**Formation energy, bulk modulus and Poisson's ratio of crystals of space group P3m1**

In this table, 13 crystals of space group P3m1 appear with their formation energy, bulk modulus and Poisson's ratio. None of the numbers were measured. All were calculated with PET-OMat-S in UPET.

```
crystal	formation energy (eV/atom)	bulk modulus (GPa)	Poisson's ratio
B3BiSbAs	0.495	97.3	0.19
MnCoPt2	-0.041	169.2	0.38
Hg3SeS2	-0.141	45.7	0.34
TiSi3C4	-0.168	189.3	0.25
Li18Si3Ge5	-0.312	36.3	0.20
CdCuS2	-0.321	61.9	0.39
Cr2Mo2CN3	-0.409	312.9	0.23
TiWC	-0.503	223.3	0.29
InAlN2	-0.594	147.7	0.29
YGaN2	-0.877	120.7	0.38
Cs3SbAsI9	-0.996	7.8	0.28
Mg4Se3S	-1.291	47.2	0.35
ZrTiVN3	-1.485	244.8	0.28
```

Sorting the entries by Poisson's ratio does not put them in any recognisable order of bulk modulus.